The table lists the shear modulus and electronic permittivity of 8 crystals that contain hydrogen, calculated with r2SCAN in the unnamed plane-wave code.

| crystal | structure | shear modulus (GPa) | electronic relative permittivity |
|---|---|---|---|
| Li2HCl | R-3m | 18.17 | 3.1 |
| CsRb3H4 | Pm-3m | 7.98 | 2.7 |
| Na2H6SeSO10 | P1 | 12.95 | 2.2 |
| Cs3RbH4 | Pm-3m | 6.98 | 2.8 |
| Ag2H6SeSO10 | P1 | 7.15 | 2.7 |
| Cs2LiGaH4F2 | C2/m | 13.38 | 2.9 |
| Na3LiH4 | Pm-3m | 24.31 | 3.0 |
| LaH2F | P6/mmm | 23.22 | 3.6 |

Na3LiH4 has the highest shear modulus in the table, 24.31 GPa. The lowest value, 6.98 GPa, belongs to Cs3RbH4. Where the shear modulus is higher, the electronic permittivity is mostly higher too. Na2H6SeSO10 departs from this tendency: its shear modulus is higher than that of Cs3RbH4 (12.95 GPa against 6.98 GPa), yet its electronic permittivity is lower (2.2 against 2.8).